The table lists the effective electron mass and minimum direct gap of 8 crystals of space group P-4m2, calculated with PBE in Quantum ESPRESSO. The mean atomic mass is taken from the formula rather than from the calculations.

| crystal | mean atomic mass (u) | electron mass (mₑ) | minimum direct gap (eV) |
|---|---|---|---|
| ScAlN2 | 24.99 | 0.6 | 2.9 |
| AlInB2N4 | 27.43 | 0.4 | 1.7 |
| GeSiC2 | 31.18 | 0.3 | 1.9 |
| Si5Ge6Sn | 57.91 | 0.3 | 0.3 |
| HfSnO4 | 60.20 | 0.3 | 1.9 |
| Zr3HfS8 | 59.05 | 0.2 | 0.9 |
| ZnCd3S4 | 66.36 | 0.1 | 1.1 |
| Zn3CdTe2S2 | 78.48 | 0.1 | 0.8 |

- Splitting the table gives a mean effective electron mass of 0.1 mₑ for the 3 crystals that contain sulfur and 0.4 mₑ for all others.
- A higher mean atomic mass is, as a rule, accompanied by a smaller effective electron mass.
- HfSnO4 departs from this pattern relative to Zr3HfS8. Its mean atomic mass is higher, 60.20 u against 59.05 u, while its effective electron mass is larger, 0.3 mₑ against 0.2 mₑ.